PBEsol calculations in the unnamed plane-wave code supply the elastic constant C33, longitudinal speed of sound and elastic constant C12 for the 7 crystals that contain arsenic of this table.

```
crystal	C33 (GPa)	longitudinal speed of sound (km/s)	C12 (GPa)
ZnAl4As4Se (R3m)	135	5.5	45.5
LiAl3As2Se2 (P-4m2)	68	4.9	19.9
Sc2AsO (R-3m)	214	6.5	83.6
K4CdAs2 (R-3m)	38	3.1	9.2
In6SbAs5 (P3m1)	98	3.9	37.6
BaAgAs (P6_3/mmc)	67	3.8	37.8
Al5Sb4As (I-4)	85	4.8	36.2
```

Of the crystals listed, Sc2AsO has the highest longitudinal speed of sound, at 6.5 km/s, and K4CdAs2 the lowest, at 3.1 km/s. Crystals with a higher longitudinal speed of sound tend to have a higher elastic constant C33, though not in every case. LiAl3As2Se2 runs against this: its longitudinal speed of sound is higher than that of In6SbAs5 (4.9 km/s against 3.9 km/s), yet its elastic constant C33 is lower (68 GPa against 98 GPa).